### The minimum direct gaps of crystals that contain nitrogen

For 8 crystals that contain nitrogen, the minimum direct gaps were calculated with PBE+D3(BJ) using Quantum ESPRESSO 7.5, and the results are gathered in the following table. Structural relaxation had been performed earlier with PBEsol, and the resulting crystal structures were used as they were. Whereas the other quantities were calculated, the mean atomic mass is obtained directly from the formula of each crystal.

\begin{tabular}{lrrr}
\hline
crystal & structure & mean atomic mass (u) & minimum direct gap (eV) \\
\hline
MgSiN2 & Pna2\_1 & 20.1 & 4.576 \\
Si3N4 & P6\_3/m & 20.0 & 4.521 \\
Si3N4 & Fd-3m & 20.0 & 3.444 \\
Si3Ge3N8 & P-6 & 29.6 & 3.267 \\
Ge2SiN4 & I-42d & 32.8 & 2.578 \\
Ge3N4 & P6\_3/m & 39.1 & 2.167 \\
Al2InN3 & Cm & 35.1 & 1.705 \\
AlGa2In3N6 & P3m1 & 49.6 & 0.287 \\
\hline
\end{tabular}

Looking across the table, the minimum direct gap is mostly smaller where the mean atomic mass is higher, even if this does not hold for every pair of crystals. An exception can be seen in MgSiN2 compared with Si3N4 (Fd-3m), since MgSiN2 has a higher mean atomic mass (20.1 u as opposed to 20.0 u) but a larger minimum direct gap (4.576 eV as opposed to 3.444 eV).

Averaging the minimum direct gap separately gives 3.677 eV for the 5 crystals that contain silicon and 1.386 eV for the rest of the table. Within this set, MgSiN2 has the largest minimum direct gap, at 4.576 eV, whereas AlGa2In3N6 has the smallest minimum direct gap, at 0.287 eV.